# The effective electron mass, bulk modulus and Young's modulus of some crystals that contain sulfur

The table lists the effective electron mass, bulk modulus and Young's modulus of 19 crystals that contain sulfur. All values were calculated with PBEsol in VASP.

| crystal | structure | electron mass (mₑ) | bulk modulus (GPa) | Young's modulus (GPa) |
|---|---|---|---|---|
| Tl4SnS4 | P-43m | 0.37 | 29.1 | 11 |
| Sr3SeS2 | P-3m1 | 0.39 | 50.4 | 80 |
| SrHfS3 | P3m1 | 0.77 | 70.3 | 64 |
| Y2Se2S | P-6m2 | 0.86 | 60.2 | 43 |
| Na4ZnCdS4 | I222 | 0.24 | 30.5 | 32 |
| HfTiS4 | I-4 | 1.23 | 12.1 | 19 |
| Be2GaCuS4 | I-42m | 0.50 | 92.7 | 126 |
| KCuS2 | Cmcm | 0.64 | 20.1 | 20 |
| Li4SeS | R-3m | 0.38 | 38.7 | 71 |
| SiPbS4 | I-4 | 0.59 | 15.7 | 24 |
| MgCu2SiSe2S2 | Fmm2 | 0.18 | 74.9 | 72 |
| In4Te3S3 | P1 | 0.13 | 21.8 | 32 |
| Sr3PbS4 | Pm-3m | 0.18 | 55.3 | 82 |
| NbCu3Se3S | R3m | 1.08 | 41.5 | 64 |
| AlGa2Ag3S6 | P31m | 0.32 | 84.1 | 79 |
| Li2S | Pnma | 0.85 | 43.6 | 64 |
| CdZnS2 | P-4m2 | 0.14 | 69.6 | 65 |
| AlGaTeS2 | P4_3 | 0.44 | 27.7 | 48 |
| Li2Ga2TeS3 | C2 | 0.32 | 40.8 | 50 |

The bulk modulus and the Young's modulus tend to rise together. A crystal with a higher bulk modulus usually has a higher Young's modulus too. Compare Y2Se2S with Li4SeS. The bulk modulus is higher for Y2Se2S (60.2 GPa) than for Li4SeS (38.7 GPa). But the Young's modulus of Y2Se2S (43 GPa) is lower than that of Li4SeS (71 GPa). In the table, the bulk modulus ranges from 12.1 GPa for HfTiS4 to 92.7 GPa for Be2GaCuS4. So Be2GaCuS4 has the highest bulk modulus and HfTiS4 the lowest bulk modulus.